The table below lists band gap, mean nearest-neighbour distance, electron affinity and ionisation energy for 6 single layers that contain sulfur, all calculated with PBEsol+D3 in SIESTA.

```
crystal  band gap (eV)  mean nearest-neighbour distance (Å)  electron affinity (eV)  ionisation energy (eV)
Bi2S3              1.1                                2.784                    5.29                     6.4
SnS2               1.4                                2.587                    5.22                     6.7
In3Se2S            1.9                                2.592                    4.21                     6.1
Al2SeS             2.0                                2.391                    3.99                     6.0
As2S3              1.8                                2.303                    3.73                     5.5
GaS                2.6                                2.340                    3.58                     6.2
```

The largest electron affinity in the table belongs to Bi2S3 at 5.29 eV, and the smallest to GaS at 3.58 eV. Mostly, the crystals with a larger electron affinity also show a larger mean nearest-neighbour distance. Against the tendency, SnS2 and In3Se2S stand the other way round in mean nearest-neighbour distance: SnS2 has the larger electron affinity (5.22 eV vs. 4.21 eV), but a mean nearest-neighbour distance of 2.587 Å, which is smaller than 2.592 Å.